### Electron affinity, band gap and ionisation energy for films that contain lithium

I ran HSE06@PBE calculations in GPAW 26.7.0 for 7 films that contain lithium, and the table gives the resulting electron affinity, band gap and ionisation energy. Before these calculations, the structures were relaxed with a different method, PBEsol.

| crystal | crystal structure | film | electron affinity (eV) | band gap (eV) | ionisation energy (eV) |
|---|---|---|---|---|---|
| Li2TaNbO6(010) | Amm2 | 9.8 Å | 3.67 | 5.102 | 8.8 |
| Li2In2TeS3(11-20) | – | 8 Å, Te at the surface | 3.59 | 2.800 | 6.4 |
| LiC(010) | Immm | 16.9 Å | 3.18 | 3.999 | 7.2 |
| NaLiAl2Se4(010) | C222_1 | 9.6 Å | 3.02 | 1.999 | 5.0 |
| Li4NCl(11-20) | R-3m | 5.4 Å | 1.48 | 2.312 | 3.8 |
| LiCl(110) | – | 7 Å, Li at the surface | 1.39 | 6.391 | 7.8 |
| Na2Li3F5(001) | – | 10 Å, Na at the surface | 0.68 | 7.509 | 8.2 |

Crystals with a larger band gap tend to have a higher ionisation energy as well, although the trend is not strict. Compare Li4NCl(11-20) with NaLiAl2Se4(010). The band gap is 2.312 eV for Li4NCl(11-20) and 1.999 eV for NaLiAl2Se4(010), so it is larger for Li4NCl(11-20), yet the ionisation energy of Li4NCl(11-20), 3.8 eV, is lower than the 5.0 eV of NaLiAl2Se4(010). At the upper end of the band gap values is Na2Li3F5(001) with 7.509 eV. At the lower end is NaLiAl2Se4(010) with 1.999 eV.